Volume per atom and band gap across crystals of space group P-4m2, calculated values

For 9 crystals of space group P-4m2 I calculated the volume per atom and band gap with TPSS in VASP. The results are in the table that follows. Mean atomic masses are taken from the formulas, not from the calculations.

```
crystal   mean atomic mass (u)  volume per atom (Å³)  band gap (eV)
In2AsN                    79.6                  21.8          0.000
AlInSbN                   69.4                  20.7          0.000
GaInAs2                   83.6                  26.2          0.000
ScInCdC2                  59.2                  17.5          0.000
GaBAs2                    57.6                  18.2          0.485
MgHgS2                    72.3                  24.9          1.217
GaAlP2                    39.7                  20.6          1.680
HfTiN2F2                  48.7                  10.7          2.281
ZrTiO4                    33.8                  10.6          2.407
```

In general, a higher mean atomic mass goes with a larger volume per atom in this set, with some exceptions. One exception is ScInCdC2: its mean atomic mass is higher than that of GaAlP2 (59.2 u against 39.7 u), yet its volume per atom is smaller (17.5 Å³ against 20.6 Å³). No crystal in the table exceeds GaInAs2 in volume per atom (26.2 Å³), and none falls below ZrTiO4 (10.6 Å³).